**Computed formation energy and minimum direct gap for crystals of three elements**

For 13 crystals of three elements, the formation energy and minimum direct gap were obtained from rSCAN calculations in VASP and are collected in the following table.

\begin{tabular}{lrr}
\hline
crystal & formation energy (eV/atom) & minimum direct gap (eV) \\
\hline
SiGeO4 (I-4) & -2.389 & 5.5 \\
LaYO3 (P3m1) & -3.800 & 4.9 \\
LaScO3 (P3m1) & -3.664 & 4.2 \\
MgZnO2 (R-3m) & -2.315 & 3.7 \\
Zr2TiO6 (P-3m1) & -3.529 & 2.4 \\
KNbO3 (cubic perovskite) & -2.694 & 2.4 \\
AlInP2 (P3m1) & -0.531 & 2.1 \\
CsTlCl3 (Fm-3m) & -1.529 & 1.8 \\
Si4Ge5Sn (I-4) & 0.040 & 1.5 \\
YAlN2 (P4/mmm) & -1.256 & 0.9 \\
In2AsP (Cm) & -0.372 & 0.5 \\
HgPt3O6 (Cmmm) & -0.661 & 0.3 \\
GaInAs2 (P-4m2) & -0.399 & 0.3 \\
\hline
\end{tabular}

On the whole, crystals with a larger minimum direct gap are found to have a lower formation energy. This tendency does not hold for Si4Ge5Sn and HgPt3O6. Although Si4Ge5Sn has the larger minimum direct gap of the two (1.5 eV against 0.3 eV), its formation energy, 0.040 eV/atom, is higher than that of HgPt3O6, −0.661 eV/atom.

An additional counterexample is provided by SiGeO4 relative to LaScO3. The larger minimum direct gap is found for SiGeO4 (5.5 eV, as opposed to 4.2 eV), while the formation energy of SiGeO4, at −2.389 eV/atom, is higher than that of LaScO3 at −3.664 eV/atom. The 7 crystals that contain oxygen have a mean formation energy of −2.722 eV/atom, compared with −0.674 eV/atom for the others. Among the crystals considered, Si4Ge5Sn has the highest formation energy, at 0.040 eV/atom, while the lowest formation energy, −3.800 eV/atom, is obtained for LaYO3.